# Computed ionisation energy and minimum direct gap across films with (110) faces

Here are 14 films with (110) faces with their ionisation energy and minimum direct gap, all calculated with HSE03 in VASP. The geometries are those relaxed with r2SCAN, a separate step with another method.

```
crystal        crystal structure    film  ionisation energy (eV)  minimum direct gap (eV)
ZrCoBi(110)         half-Heusler   4.4 Å                    4.04                     0.78
Sn4PbSe5(110)             I4/mmm  12.0 Å                    4.29                     0.91
Si2GeC(110)                I-42d   8.8 Å                    4.94                     0.56
ZnSnSb2(110)               I-42d   4.5 Å                    5.09                     1.19
InSb(110)            zinc blende   4.6 Å                    5.09                     1.79
GaCuTe2(110)               I-42d   8.5 Å                    5.20                     1.71
BSb(110)             zinc blende   3.7 Å                    5.24                     2.18
BAs(110)             zinc blende   8.5 Å                    5.57                     1.90
ZnO(110)               rock salt   7.6 Å                    5.76                     1.02
Ga3AsN2(110)              Cmc2_1  10.3 Å                    5.77                     2.18
AlP(110)             zinc blende   5.8 Å                    5.92                     1.07
CuInS2(110)                I-42d   3.9 Å                    5.95                     2.25
TlPbI3(110)                 Cmcm  13.1 Å                    6.38                     2.88
ZrSnS4(110)                 Imma  10.3 Å                    6.68                     1.77
```

The ionisation energy and the minimum direct gap mostly go together. A higher ionisation energy usually comes with a larger minimum direct gap. Against this tendency, ZnO(110) has a higher ionisation energy than InSb(110) (5.76 eV against 5.09 eV) and yet a smaller minimum direct gap (1.02 eV against 1.79 eV). ZnO(110) has a minimum direct gap of 1.02 eV and Ga3AsN2(110) one of 2.18 eV, although their ionisation energy is almost the same (5.76 eV and 5.77 eV). ZrCoBi(110) has the lowest ionisation energy, 4.04 eV, and ZrSnS4(110) the highest, 6.68 eV.